For 10 crystals that contain boron, the bulk modulus, maximum zone-centre phonon frequency without LO shift and band gap below were computed with LDA using CP2K 2026.2.

| crystal | structure | bulk modulus (GPa) | max. phonon at Γ, no LO shift (cm⁻¹) | band gap (eV) |
|---|---|---|---|---|
| BN | wurtzite | 393.9 | 1137.24 | 5.04 |
| BN | zinc blende | 394.0 | 1076.69 | 4.47 |
| GaBN2 | R3m | 255.2 | 1087.79 | 2.84 |
| GaBSbP | P3m1 | 95.9 | 678.56 | 0.61 |
| GaB3P2N2 | P-6m2 | 88.8 | 1139.97 | 0.57 |
| AlBAs2 | R3m | 93.1 | 643.64 | 0.44 |
| InB3P4 | P-43m | 129.5 | 657.55 | 0.00 |
| B2TeC | P3m1 | 81.3 | 929.88 | 0.00 |
| BAs | P6_3/mmc | 63.1 | 849.69 | 0.00 |
| In3BAs2P2 | Pmm2 | 73.8 | 590.59 | 0.00 |

Crystals with a larger band gap mostly have a higher bulk modulus as well. GaB3P2N2 goes against this: its band gap is larger than that of InB3P4 (0.57 eV against 0.00 eV), yet its bulk modulus is lower (88.8 GPa against 129.5 GPa). For the 4 crystals that contain nitrogen, the band gap averages 3.23 eV. For the others it averages 0.17 eV. Band gaps calculated with LDA usually fall below the measured ones.